Listed below are the minimum direct gaps of 9 crystals that contain hafnium. The values were calculated with FLEUR at the PBE level. The crystal structures were not relaxed in these calculations but taken from a prior relaxation with r2SCAN. The mean atomic mass is not a calculated result but follows directly from the chemical formula.

| crystal | minimum direct gap (eV) | mean atomic mass (u) |
|---|---|---|
| HfSiO4 (I4_1/amd) | 5.880 | 45.10 |
| KLaHfTiO6 (F-43m) | 2.427 | 50.04 |
| ZrHf2O6 (P-3m1) | 3.689 | 60.47 |
| Ce3HfO8 (P4/mmm) | 1.957 | 60.57 |
| Hf2Sn2SeS7 (Cm) | 0.280 | 74.82 |
| ZrHfPb2O6 (Fm-3m) | 2.432 | 78.01 |
| HfZnCu2Se4 (I-42m) | 0.946 | 85.86 |
| Hf2Pt2SeS7 (Cm) | 0.891 | 87.54 |
| HfTeS (R3m) | 0.779 | 112.72 |

With 5.880 eV, the minimum direct gap of HfSiO4 is the largest in the set. The smallest minimum direct gap, 0.280 eV, is calculated for Hf2Sn2SeS7. As a general tendency, crystals whose mean atomic mass is higher have a smaller minimum direct gap. This tendency is not followed by ZrHfPb2O6 and Ce3HfO8. Although the mean atomic mass of ZrHfPb2O6 is higher (78.01 u against 60.57 u), its minimum direct gap of 2.432 eV is larger than the 1.957 eV of Ce3HfO8. The mean minimum direct gap is 3.277 eV for the 5 members that contain oxygen and 0.724 eV for the remainder of the set.